## Crystals that contain boron and their calculated elastic constant C11 and elastic constant C13

In the table below are the elastic constant C11 and elastic constant C13 of 12 crystals that contain boron. These values were not taken from elsewhere but calculated by us with PBE in CP2K.

| crystal | structure | C11 (GPa) | C13 (GPa) |
|---|---|---|---|
| AlB2SbP2 | P3m1 | 200 | 39 |
| InBSbP | P3m1 | 133 | 25 |
| B2PN | R3m | 432 | 68 |
| AlBSb2 | R3m | 113 | 29 |
| B2PN | P3m1 | 450 | 52 |
| GaBO3 | R-3c | 385 | 93 |
| AlB2N3 | I-4m2 | 646 | 154 |
| In2BAs3 | P3m1 | 80 | 35 |
| B2SbP | P-4m2 | 288 | 61 |
| BPO4 | I-4 | 147 | 47 |
| InBP2 | P-4m2 | 167 | 61 |
| GaB2PN2 | P3m1 | 318 | 73 |

Among these crystals, AlB2N3 has the highest elastic constant C11, at 646 GPa, while In2BAs3 has the lowest, at 80 GPa. Looking across the table, the elastic constant C11 and the elastic constant C13 mostly move together, so that a higher elastic constant C11 usually comes with a higher elastic constant C13. The comparison between B2PN (P3m1) and GaB2PN2 runs the other way. Although the elastic constant C11 of B2PN (P3m1) is higher, at 450 GPa against 318 GPa, its elastic constant C13 is lower, at 52 GPa against 73 GPa. The comparison of InBSbP with In2BAs3 also runs against the trend, since InBSbP reaches a higher elastic constant C11 (133 GPa versus 80 GPa) but its elastic constant C13 (25 GPa) is lower than that of In2BAs3 (35 GPa). The mean elastic constant C11 of the 4 crystals that contain nitrogen is 462 GPa. The crystals that remain have a mean elastic constant C11 of 189 GPa.